Change in volume per atom and distance to the site's neighbours calculated for arsenic-doped crystals

Below are the calculated change in volume per atom and distance to the site's neighbours of 6 arsenic-doped crystals. All values come from PET-OMat-S+D3(BJ) calculations in UPET.

| crystal | crystal structure | defect | change in volume (%) | mean distance to neighbours (Å) |
|---|---|---|---|---|
| Hf3Se5S | P3m1 | As-doped, cell of 36 atoms | -0.25 | 2.6457 |
| In2GeTe | I-42d | As-doped, cell of 32 atoms | 0.17 | 2.6797 |
| ZrHfSnSe6 | P3m1 | As-doped, cell of 36 atoms | -0.53 | 2.6561 |
| Ga3InSe3S | P3m1 | As-doped, cell of 32 atoms | -0.29 | 2.4270 |
| GaTlTeSe | P-6m2 | As-doped, cell of 32 atoms | -1.56 | 2.4741 |
| Sn2SeS3 | P3m1 | As-doped, cell of 24 atoms | 0.02 | 2.6928 |

As-doped Sn2SeS3 shows the largest distance to the site's neighbours in the table, 2.6928 Å, while As-doped Ga3InSe3S shows the smallest, 2.4270 Å. The change in volume per atom and the distance to the site's neighbours tend to rise together: a larger change in volume per atom usually comes with a larger distance to the site's neighbours. As-doped Hf3Se5S does not follow this tendency: its change in volume per atom is larger than that of As-doped ZrHfSnSe6 (-0.25 % compared with -0.53 %), yet its distance to the site's neighbours is smaller (2.6457 Å compared with 2.6561 Å).